# Crystals of space group P31m: density, formation energy, band gap and lattice parameter a

For 9 crystals of space group P31m I ran WC calculations in SIESTA 5.4.2. The table gives the resulting density, formation energy, band gap and lattice parameter a.

\begin{tabular}{lrrrr}
\hline
crystal & density (g/cm³) & formation energy (eV/atom) & band gap (eV) & a (Å) \\
\hline
Al5GaN6 & 3.73 & -1.502 & 3.785 & 5.42 \\
Al2Ga3InN6 & 5.43 & -0.937 & 2.083 & 5.59 \\
AlGa3In2N6 & 6.01 & -0.653 & 1.222 & 5.72 \\
MgZn2Si3N6 & 4.20 & -0.867 & 0.987 & 5.30 \\
ZnCd5Te6 & 5.90 & -0.254 & 0.900 & 7.84 \\
ScIn5N6 & 6.25 & -0.441 & 0.709 & 6.16 \\
Zn6Te3Se2S & 5.44 & -0.448 & 0.621 & 7.12 \\
AlIn5N6 & 6.41 & -0.367 & 0.293 & 6.03 \\
In6SbAs2P3 & 5.18 & -0.147 & 0.000 & 7.43 \\
\hline
\end{tabular}

Crystals with a higher formation energy mostly have a larger lattice parameter a too. One exception: AlIn5N6 has a higher formation energy than Zn6Te3Se2S, -0.367 eV/atom against -0.448 eV/atom, but its lattice parameter a is smaller, 6.03 Å against 7.12 Å. Crystals that contain nitrogen (6 of them) show a mean lattice parameter a of 5.70 Å. The others show 7.46 Å. The lattice parameter a is largest for ZnCd5Te6, with 7.84 Å, and smallest for MgZn2Si3N6, with 5.30 Å.